For 19 crystals that contain aluminium, the table gives the volume per atom and density as calculated with PBE. The calculations were run in the unnamed code. Unlike the other columns, the mean atomic mass needs no calculation, since it is fixed by the formula alone.

\begin{tabular}{lrrr}
\hline
crystal & volume per atom (Å³) & mean atomic mass (u) & density (g/cm³) \\
\hline
AlO4 (P-43m) & 12.63 & 18.2 & 2.39 \\
ScAl3N4 (P3m1) & 11.14 & 22.7 & 3.39 \\
Al3BP4 (C2/m) & 18.83 & 27.0 & 2.38 \\
ZrAl2N3 (P6\_3/mmc) & 10.10 & 31.2 & 5.13 \\
ScAl2P3 (P4/mmm) & 16.95 & 32.0 & 3.13 \\
TiAl3 (Cu3Au type) & 15.76 & 32.2 & 3.39 \\
ScAl2 (cubic Laves) & 18.20 & 33.0 & 3.01 \\
TiAl (P4/mmm) & 16.23 & 37.4 & 3.83 \\
Al2Ni (P-3m1) & 13.89 & 37.6 & 4.49 \\
LuAl3N4 (P3m1) & 11.67 & 39.0 & 5.55 \\
Al4Co3Ni (Pmmm) & 11.77 & 42.9 & 6.06 \\
AlSe (P6/mmm) & 19.45 & 53.0 & 4.52 \\
TaAl3O (R-3m) & 20.46 & 55.6 & 4.51 \\
AlCu6 (P6\_3/m) & 12.24 & 58.3 & 7.91 \\
Al4CoRu3 (Im-3m) & 13.14 & 58.8 & 7.42 \\
Al6NiPd5 (P4/mmm) & 14.18 & 62.7 & 7.34 \\
AlRu (C2/c) & 13.56 & 64.0 & 7.84 \\
AlIn5Sb6 (P-4m2) & 35.36 & 111.0 & 5.21 \\
Cs2Ta2AlPt (P4/mmm) & 32.37 & 141.6 & 7.26 \\
\hline
\end{tabular}

Looking at the density column, AlCu6 comes out on top with 7.91 g/cm³ and Al3BP4 at the bottom with 2.38 g/cm³. In this table, a higher mean atomic mass mostly goes along with a higher density. One exception is TiAl compared with ZrAl2N3: its mean atomic mass is higher, 37.4 u against 31.2 u, but its density of 3.83 g/cm³ is lower than the 5.13 g/cm³ of ZrAl2N3. That TiAl is less dense than ZrAl2N3 while having heavier atoms follows from the space they occupy. The volume per atom is 16.23 Å³ for TiAl and 10.10 Å³ for ZrAl2N3, and because density is mean atomic mass over volume per atom, the larger volume makes TiAl the less dense one. If only the 3 crystals that contain scandium are considered, the mean density is 3.18 g/cm³. The remaining crystals give a mean of 5.33 g/cm³.